# Table of volume per atom and density for crystals of space group R3

The table below gives the volume per atom and density of 12 crystals of space group R3, as calculated with MACE-MPA-0 in MACE 0.3.16. The mean atomic mass given in the table is determined by the composition alone and does not derive from the calculations.

```
crystal      volume per atom (Å³)  mean atomic mass (u)  density (g/cm³)
AlB5N6                      6.580                    14              3.5
Ti2AlGaO6                  10.125                    29              4.7
Cr3FeO6                    10.317                    31              5.0
TiAl2BiO6                  10.716                    41              6.3
Co3PtSi4                   11.703                    61              8.6
HfZnCdSnO6                 12.382                    57              7.7
CaSc2SnO6                  12.859                    34              4.5
MgSn2PbO6                  13.351                    56              7.0
Os4Si3Ge                   13.984                   115             13.6
RhIr3Sb4Se4                20.379                   124             10.1
GaIn3S6                    21.646                    61              4.7
ScAl2GaSe6                 22.035                    64              4.8
```

The values of volume per atom lie between 6.580 Å³, found for AlB5N6, and 22.035 Å³, found for ScAl2GaSe6. In general, a higher mean atomic mass is accompanied by a larger volume per atom, though the relation is not strict. Compare Co3PtSi4 and MgSn2PbO6: the mean atomic mass is higher for Co3PtSi4 (61 u against 56 u), whereas the volume per atom of Co3PtSi4 is smaller (11.703 Å³ against 13.351 Å³). This does not follow the tendency.